This table gives calculated values of the mean nearest-neighbour distance, density, density of states near the Fermi level and Fermi velocity for 11 crystals of three elements. The calculations used LDA and were carried out in VASP.

| crystal | mean nearest-neighbour distance (Å) | density (g/cm³) | DOS within 0.2 eV of the Fermi level (states/eV per atom) | mean Fermi velocity (×10⁵ m/s) |
|---|---|---|---|---|
| SrCuO2 (P4/mmm) | 2.0844 | 6.06 | 0.17 | 6.80 |
| NiAu2Sn (Heusler) | 2.7557 | 14.72 | 0.54 | 6.46 |
| NiGeAs (half-Heusler) | 2.4672 | 7.41 | 0.58 | 6.25 |
| Mo2SiGe (Cmmm) | 2.5102 | 8.37 | 0.81 | 5.39 |
| SrHfPt2 (Amm2) | 2.7546 | 13.10 | 0.51 | 4.63 |
| CuSbTe2 (P3m1) | 2.6188 | 6.15 | 0.47 | 4.27 |
| ZnSiAs2 (P3m1) | 2.3514 | 4.78 | 0.21 | 4.17 |
| Fe2PdPt (Pmmm) | 2.6256 | 13.29 | 0.70 | 4.11 |
| MnCoNi2 (C2/m) | 2.3909 | 9.69 | 1.59 | 2.11 |
| Fe2CO (R-3m) | 1.9664 | 7.06 | 0.96 | 1.92 |
| Co2NiSn (F-43m) | 2.5080 | 10.09 | 1.58 | 1.74 |

Of all the entries, NiAu2Sn shows the highest density (14.72 g/cm³), while ZnSiAs2 shows the lowest density (4.78 g/cm³). As a rule, though with some deviations, the crystals whose density is higher are also those whose mean nearest-neighbour distance is larger. One deviation concerns MnCoNi2 and CuSbTe2. The density is higher for MnCoNi2, at 9.69 g/cm³ against 6.15 g/cm³, but the mean nearest-neighbour distance of MnCoNi2, 2.3909 Å, is smaller than that of CuSbTe2, 2.6188 Å. In the comparison of Fe2CO with ZnSiAs2, the expected relation is again not observed: Fe2CO shows the higher density (7.06 g/cm³ versus 4.78 g/cm³), and yet its mean nearest-neighbour distance of 1.9664 Å is smaller than the value of 2.3514 Å for ZnSiAs2. SrCuO2 and CuSbTe2 have nearly the same density, 6.06 g/cm³ and 6.15 g/cm³, yet their mean nearest-neighbour distances differ clearly, at 2.0844 Å and 2.6188 Å.